This table gives computed substitution energy, distance to the site's neighbours and change in volume per atom for 9 point defects in crystals that contain silver. The calculations used PBE as implemented in VASP.

| crystal | crystal structure | defect | substitution energy (eV) | mean distance to neighbours (Å) | change in volume (%) |
|---|---|---|---|---|---|
| Ba2AgSi3 | Fddd | As-doped, cell of 24 atoms | -0.61 | 2.5771 | 0.2 |
| AlGaAg2Te4 | I-4 | Si-doped, cell of 32 atoms | 1.83 | 2.6191 | 0.5 |
| Mg6InAg | P4/mmm | Au-doped, cell of 32 atoms | -0.72 | 3.0963 | -1.5 |
| NaAgSn | P6_3/mmc | Al-doped, cell of 36 atoms | 0.50 | 3.0858 | -1.3 |
| Ag4Br3Cl | Pm-3m | Zn-doped, cell of 32 atoms | 0.30 | 2.6477 | 1.4 |
| SrAg2Si2 | I4/mmm | Sn-doped, cell of 25 atoms | 0.05 | 2.6019 | 2.7 |
| Ag | fcc | Pt-doped, cell of 27 atoms | -0.20 | 2.9069 | -0.8 |
| InAgSe2 | I-42d | Cd-doped, cell of 32 atoms | 0.66 | 2.6745 | -0.5 |
| MgAg | CsCl type | Cd-doped, cell of 32 atoms | 0.33 | 2.9287 | 0.3 |

We observe an inverse trend between the distance to the site's neighbours and the change in volume per atom. Exceptions may occur. The trend does not hold for Zn-doped Ag4Br3Cl and As-doped Ba2AgSi3. Zn-doped Ag4Br3Cl has a distance to the site's neighbours of 2.6477 Å, which is larger than the 2.5771 Å of As-doped Ba2AgSi3. Its change in volume per atom of 1.4 % is still larger than the 0.2 % of As-doped Ba2AgSi3. Cd-doped MgAg and Cd-doped InAgSe2 form one more exception. The larger distance to the site's neighbours belongs to Cd-doped MgAg (2.9287 Å, compared with 2.6745 Å for Cd-doped InAgSe2). The change in volume per atom of Cd-doped MgAg, at 0.3 %, is larger than the -0.5 % found for Cd-doped InAgSe2. Each defect is neutral. Its energy is computed for atoms exchanged with the pure elements.